# Computed values for crystals of space group P4/mmm that contain nitrogen: density of states near the Fermi level, degree of spin polarisation near the Fermi level and maximum atomic spin moment

The table below gives the density of states near the Fermi level, degree of spin polarisation near the Fermi level and maximum atomic spin moment of 6 crystals of space group P4/mmm that contain nitrogen, calculated with r2SCAN in the unnamed plane-wave code. Before these calculations, the crystal structures were relaxed with PBE. The mean atomic mass requires no calculation, being determined by the formula. It should be borne in mind that calculations such as these do not establish whether the crystals can be made. Several exist only on paper.

```
crystal   DOS within 0.2 eV of the Fermi level (states/eV per atom)  degree of spin polarisation (%)  max. spin moment of an atom (μB)  mean atomic mass (u)
MnFe7N2                                                       0.544                               63                              3.78                  47.4
Fe7CoN2                                                       0.678                               74                              3.08                  47.8
Fe7NiN2                                                       0.562                               66                              3.08                  47.8
Mn6Zn2BN                                                      0.396                               16                              3.00                  48.5
Zn2Fe6BN                                                      0.667                               65                              2.32                  49.1
Zn2Co6BN                                                      0.498                               49                              1.48                  50.9
```

At 74 %, the degree of spin polarisation near the Fermi level of Fe7CoN2 is the highest in the table. The degree of spin polarisation near the Fermi level of Mn6Zn2BN, at 16 %, is the lowest. On the whole, a higher density of states near the Fermi level goes with a higher degree of spin polarisation near the Fermi level. The tendency does not hold for Zn2Fe6BN and Fe7NiN2. Here the crystal with the higher density of states near the Fermi level, Zn2Fe6BN (0.667 states/eV per atom against 0.562 states/eV per atom), has the lower degree of spin polarisation near the Fermi level (65 % against 66 %).